## Computed values for films with (110) faces: mean nearest-neighbour distance and surface energy

The table below gives the mean nearest-neighbour distance and surface energy of 10 films with (110) faces, calculated with MACE-MPA-0 in MACE.

```json
[
  {"crystal": "SnS2(110)", "crystal structure": "I-42d", "film": "15.2 Å", "mean nearest-neighbour distance (Å)": 2.39, "surface energy (J/m²)": 0.416},
  {"crystal": "TaNbGa6(110)", "crystal structure": "Cmme", "film": "4.6 Å", "mean nearest-neighbour distance (Å)": 2.59, "surface energy (J/m²)": 1.042},
  {"crystal": "FeCoPd2(110)", "crystal structure": "Pmmm", "film": "8.8 Å", "mean nearest-neighbour distance (Å)": 2.55, "surface energy (J/m²)": 1.591},
  {"crystal": "NbCr2WN2(110)", "crystal structure": "P4mm", "film": "8.5 Å", "mean nearest-neighbour distance (Å)": 2.03, "surface energy (J/m²)": 1.687},
  {"crystal": "MnCo2Si(110)", "crystal structure": "Heusler", "film": "5.9 Å", "mean nearest-neighbour distance (Å)": 2.38, "surface energy (J/m²)": 1.937},
  {"crystal": "TiTaNbC3(110)", "crystal structure": "I4mm", "film": "4.4 Å", "mean nearest-neighbour distance (Å)": 2.10, "surface energy (J/m²)": 2.014},
  {"crystal": "Nb2CrFe(110)", "crystal structure": "P4/mmm", "film": "6.5 Å", "mean nearest-neighbour distance (Å)": 2.61, "surface energy (J/m²)": 2.114},
  {"crystal": "AgW4(110)", "crystal structure": "I4/mmm", "film": "4.6 Å", "mean nearest-neighbour distance (Å)": 2.58, "surface energy (J/m²)": 2.192},
  {"crystal": "MgSiN2(110)", "crystal structure": "I-42d", "film": "8.1 Å", "mean nearest-neighbour distance (Å)": 1.80, "surface energy (J/m²)": 2.261},
  {"crystal": "CoNi(110)", "crystal structure": "P4/mmm", "film": "6.9 Å", "mean nearest-neighbour distance (Å)": 2.40, "surface energy (J/m²)": 2.434}
]
```

Of the crystals listed, Nb2CrFe(110) has the largest mean nearest-neighbour distance (2.61 Å) and MgSiN2(110) the smallest mean nearest-neighbour distance (1.80 Å). Judged from this table, mean nearest-neighbour distance and surface energy are not related in any obvious manner.